I calculated the elastic constant C11 and estimated Vickers hardness for 8 crystals that contain arsenic with PET-MAD-S 1.6, using UPET, and put the results in the table below.

\begin{tabular}{lrrr}
\hline
crystal & structure & C11 (GPa) & estimated Vickers hardness (GPa) \\
\hline
Ga6SbAs5 & P31m & 118.2 & 5.91 \\
GaAs & zinc blende & 100.5 & 6.16 \\
Ga5As4P & R3m & 129.3 & 6.34 \\
Ga5Sb4As & I-4m2 & 100.2 & 4.87 \\
Al2BAs2P & I-4m2 & 166.6 & 8.73 \\
Al5As3P2 & R3m & 136.9 & 6.41 \\
Ga7As6P & R3 & 126.8 & 6.22 \\
Al4SbAsP2 & R3m & 121.7 & 5.75 \\
\hline
\end{tabular}

At the top end for elastic constant C11 is Al2BAs2P with 166.6 GPa. At the bottom is Ga5Sb4As with 100.2 GPa. As a rule, a higher elastic constant C11 goes along with a higher estimated Vickers hardness in this table, though it doesn't hold for every pair. A case that breaks the pattern is Al4SbAsP2. Its elastic constant C11 is higher than that of GaAs (121.7 GPa vs. 100.5 GPa), and still its estimated Vickers hardness is lower, 5.75 GPa against 6.16 GPa for GaAs. Taking the 5 crystals that contain phosphorus as one group, their mean elastic constant C11 is 136.3 GPa, while the other crystals average 106.3 GPa.